This table collects calculated values for 7 crystals that contain tin. The properties shown are elastic constant C11, elastic constant C12 and minimum direct gap, and every value comes from r2SCAN calculations in the unnamed code.

```
crystal	structure	C11 (GPa)	C12 (GPa)	minimum direct gap (eV)
Si2Ge3Sn	I-4m2	150	21	0.4
SnPb2Se3	P-3m1	90	26	0.3
Si11Sn	R3	183	50	1.1
Li8SnO6	P6_3cm	133	56	3.0
Ba3Hf2SnO9	P4/mmm	322	87	3.6
SnC7	P-43m	526	152	1.6
GeSnO4	P-42_1m	283	174	1.8
```

Of all the crystals in the table, Ba3Hf2SnO9 has the largest minimum direct gap, at 3.6 eV, and SnPb2Se3 has the smallest minimum direct gap, at 0.3 eV. The elastic constant C12 and the minimum direct gap tend to go together here. In most cases, a crystal whose elastic constant C12 is higher also has a minimum direct gap that is larger, although there can be exceptions. SnC7 does not follow this pattern. Its elastic constant C12 of 152 GPa is higher than the 56 GPa of Li8SnO6, yet its minimum direct gap, 1.6 eV, is smaller than that of Li8SnO6 (3.0 eV). On average, the minimum direct gap is 2.8 eV for the 3 crystals that contain oxygen and 0.9 eV for all the others.